**Maximum atomic spin moment and mean nearest-neighbour distance of films that contain oxygen**

For 9 films that contain oxygen, the maximum atomic spin moment and mean nearest-neighbour distance given below were obtained from HSE06 calculations performed with the unnamed code.

| crystal | crystal structure | film | max. spin moment of an atom (μB) | mean nearest-neighbour distance (Å) |
|---|---|---|---|---|
| Co2As2O7(110) | C2/m | 14.9 Å | 2.74 | 1.7454 |
| NiMoO4(110) | Cmcm | 4.7 Å | 1.72 | 1.8095 |
| MgVO3(110) | Cmcm | 9.3 Å | 0.78 | 1.7722 |
| NiWO4(010) | P2/c | 16.9 Å | 1.76 | 1.8449 |
| Ba2CuP2O8(001) | C2/m | 6.6 Å | 0.77 | 1.7297 |
| BaY2NiO5(100) | Immm | 7.5 Å | 1.70 | 2.1776 |
| MoO2(111) | fluorite | 8.5 Å | 1.42 | 2.0891 |
| Nb2Cu3O8(001) | P-1 | 17.3 Å | 0.76 | 1.8812 |
| CuWO4(010) | P2/c | 11.0 Å | 0.81 | 1.8394 |

The largest mean nearest-neighbour distance in the table is that of BaY2NiO5(100), at 2.1776 Å, whereas Ba2CuP2O8(001), at 1.7297 Å, has the smallest. Within this set, the mean nearest-neighbour distance does not vary in any consistent way with the maximum atomic spin moment. For NiMoO4(110) and BaY2NiO5(100), the maximum atomic spin moment is almost equal (1.72 μB and 1.70 μB), but the mean nearest-neighbour distance is 1.8095 Å and 2.1776 Å, respectively.